For 9 crystals of four elements, the longitudinal speed of sound and bulk modulus were computed at the MACE-MPA-0 level with MACE. The results are collected in the table.

```
crystal      structure  longitudinal speed of sound (km/s)  bulk modulus (GPa)
NbW2MoC4          Pmm2                                 7.4                 409
Zr2TiMoSi4          Pm                                 7.0                 155
Mg3ZnGe4O12         C2                                 6.6                 115
Ba2TiRuO6       P4/mmm                                 6.4                 163
Nb4Co4SiGe3      P-43m                                 6.3                 196
Al2GaIn3N6          Cm                                 6.3                 135
RbAlGeO4          P6_3                                 5.4                  58
Mg6ZnCdSe8        C2/m                                 4.8                  62
Hf2WMoO10           Pm                                 2.9                  26
```

The bulk modulus is mostly higher where the longitudinal speed of sound is higher. Against this trend, the bulk modulus of Mg3ZnGe4O12 (115 GPa) is lower than that of Nb4Co4SiGe3 (196 GPa), even though the longitudinal speed of sound of Mg3ZnGe4O12 (6.6 km/s) is higher than that of Nb4Co4SiGe3 (6.3 km/s). The 4 crystals that contain oxygen have a mean bulk modulus of 90 GPa, the others one of 191 GPa. The bulk modulus ranges from 26 GPa for Hf2WMoO10 to 409 GPa for NbW2MoC4. Whether each of these crystals can actually be made is not shown by such calculations, and some are known only on paper.